Here are the calculated volume per atom and density of states near the Fermi level of 15 crystals that contain carbon. Method: HSE06, run in the unnamed code. The mean atomic mass was not computed. It is taken from each formula.

| crystal | volume per atom (Å³) | mean atomic mass (u) | DOS within 0.2 eV of the Fermi level (states/eV per atom) |
|---|---|---|---|
| Mn4C3O (R-3m) | 9.475 | 34 | 0.26 |
| Ni6Cu2C (Fm-3m) | 10.320 | 55 | 0.32 |
| TaMoCN (R3m) | 10.650 | 76 | 0.26 |
| Ti4CN2 (I4/mmm) | 10.815 | 33 | 0.43 |
| HfTiCN (R3m) | 10.868 | 63 | 0.23 |
| Hf2TiC3 (I4/mmm) | 11.737 | 73 | 0.09 |
| Hf3C2N (I4/mmm) | 12.191 | 96 | 0.16 |
| Hf4C3O (R-3m) | 12.390 | 96 | 0.23 |
| Hf4CN2 (I4/mmm) | 13.559 | 108 | 0.36 |
| Ta2C (CdI2 type) | 13.736 | 125 | 0.21 |
| Sn4C3O (R-3m) | 13.887 | 66 | 0.18 |
| Ge5C (Imm2) | 18.669 | 63 | 0.02 |
| Gd4BiSbC4 (P4/mmm) | 20.685 | 101 | 0.26 |
| Lu2C (R-3m) | 20.991 | 121 | 0.29 |
| Ge3Pb2C (P3m1) | 24.195 | 107 | 0.13 |

Crystals with a larger volume per atom mostly have a higher mean atomic mass as well. Not all crystals follow this. Ge5C has a larger volume per atom than Hf3C2N, 18.669 Å³ against 12.191 Å³. Its mean atomic mass, 63 u, is still lower than the 96 u of Hf3C2N. A further case is Sn4C3O against Hf4C3O. With 13.887 Å³, Sn4C3O's volume per atom is larger than the 12.390 Å³ of Hf4C3O. Even so, Sn4C3O's mean atomic mass of 66 u is lower than the 96 u of Hf4C3O. TaMoCN and Ti4CN2 match closely in volume per atom, at 10.650 Å³ and 10.815 Å³. In mean atomic mass they differ clearly, at 76 u and 33 u.

Whether every crystal here can be made is not clear from these calculations. Some are hypothetical.